Calculated maximum zone-centre phonon frequency without LO shift, mean nearest-neighbour distance and minimum optical phonon frequency of crystals of space group P2_1/m

We look at 15 crystals of space group P2_1/m. The table gives their maximum zone-centre phonon frequency without LO shift, mean nearest-neighbour distance and minimum optical phonon frequency. The values were calculated in MACE 0.3.16 with MACE-MPA-0.

| crystal | max. phonon at Γ, no LO shift (cm⁻¹) | mean nearest-neighbour distance (Å) | min. optical phonon at Γ (cm⁻¹) |
|---|---|---|---|
| NiCuAgSn | 192.42 | 2.6136 | 50.8 |
| Co2PdPt | 227.64 | 2.5819 | 67.7 |
| Ni3IrGe4 | 261.39 | 2.3935 | 67.4 |
| Co2NiPd | 261.90 | 2.5013 | 97.7 |
| SiSn2Pb | 264.66 | 2.6363 | 23.3 |
| NiPtSiGe | 327.46 | 2.3754 | 76.4 |
| SiGe | 410.73 | 2.3873 | 91.8 |
| TiVSi2 | 437.46 | 2.4220 | 135.0 |
| MnCrO4 | 557.92 | 1.9226 | 52.0 |
| SiSn2C | 589.92 | 2.0516 | 51.8 |
| ZrTa3C4 | 650.85 | 2.2329 | 97.7 |
| MnFeB2 | 721.51 | 1.9463 | 189.6 |
| BaHfAl2O6 | 882.60 | 1.8813 | -176.0 |
| LiClO3 | 950.24 | 1.6126 | 28.1 |
| CaMgH4 | 1397.66 | 2.0441 | 101.9 |

The mean nearest-neighbour distance and the maximum zone-centre phonon frequency without LO shift mostly move in opposite ways. A crystal with a larger mean nearest-neighbour distance usually has a lower maximum zone-centre phonon frequency without LO shift. Compare SiSn2Pb and Co2PdPt. The mean nearest-neighbour distance is larger for SiSn2Pb, 2.6363 Å against 2.5819 Å. Still, the maximum zone-centre phonon frequency without LO shift of SiSn2Pb is higher, 264.66 cm⁻¹ against 227.64 cm⁻¹. The mean nearest-neighbour distance ranges from 1.6126 Å for LiClO3 to 2.6363 Å for SiSn2Pb. A minus sign in the frequency column marks an imaginary frequency. The table contains at least one such entry. This tells us that the structure is not stable in this form.